Calculations with HSE06 in VASP gave the density, lattice parameter a and formation energy of 7 crystals of space group I-42d that contain tellurium. These values are collected in the table. The mean atomic mass is not a calculated result. It follows from the formula.

| crystal | density (g/cm³) | mean atomic mass (u) | a (Å) | formation energy (eV/atom) |
|---|---|---|---|---|
| GaAuTe2 | 7.2 | 130.47 | 6.25 | -0.33 |
| InAuTe2 | 7.1 | 141.75 | 6.42 | -0.33 |
| GaCuTe2 | 5.8 | 97.12 | 6.06 | -0.43 |
| InCuTe2 | 5.9 | 108.39 | 6.25 | -0.43 |
| AlAgTe2 | 5.3 | 97.51 | 6.38 | -0.50 |
| AlCuTe2 | 5.2 | 86.43 | 6.07 | -0.51 |
| MgHgTe2 | 5.8 | 120.02 | 6.50 | -0.65 |

Where the mean atomic mass is higher, the lattice parameter a is mostly larger too. GaAuTe2 is an exception. Its mean atomic mass is higher than that of AlAgTe2, 130.47 u against 97.51 u. Yet its lattice parameter a is smaller, 6.25 Å against 6.38 Å.